The Debye temperature, density, volume per atom and band gap of 9 crystals of space group Cm were calculated with PBEsol in VASP, and the results are collected in the following table.

| crystal | elastic Debye temperature (K) | density (g/cm³) | volume per atom (Å³) | band gap (eV) |
|---|---|---|---|---|
| Nb2AsP3 | 545.94 | 6.1 | 16.17 | 0.0 |
| TaAg2Pt2 | 294.38 | 16.5 | 15.85 | 0.0 |
| Si2Ge3Sn | 365.65 | 4.6 | 23.69 | 0.0 |
| Cd6Te5Se | 163.13 | 5.8 | 33.19 | 0.5 |
| Cd4Se3S | 185.89 | 5.5 | 27.35 | 0.6 |
| CsRbTeSe4 | 142.83 | 4.8 | 32.94 | 0.8 |
| LuGaO3 | 249.22 | 6.0 | 16.29 | 2.6 |
| ZrWMoO8 | 271.00 | 4.5 | 16.63 | 2.8 |
| Sc2TiSnO7 | 453.98 | 4.1 | 13.72 | 4.1 |

A larger volume per atom is, for most entries, accompanied by a lower Debye temperature. Si2Ge3Sn and LuGaO3 run counter to this tendency. With 23.69 Å³, Si2Ge3Sn has a larger volume per atom than LuGaO3 with 16.29 Å³, but a higher Debye temperature: 365.65 K compared with 249.22 K. Among the entries, 3 crystals contain selenium. Their mean Debye temperature is 163.95 K, against 363.36 K for the rest of the table.

Compared with measurement, band gaps from PBEsol are usually too small.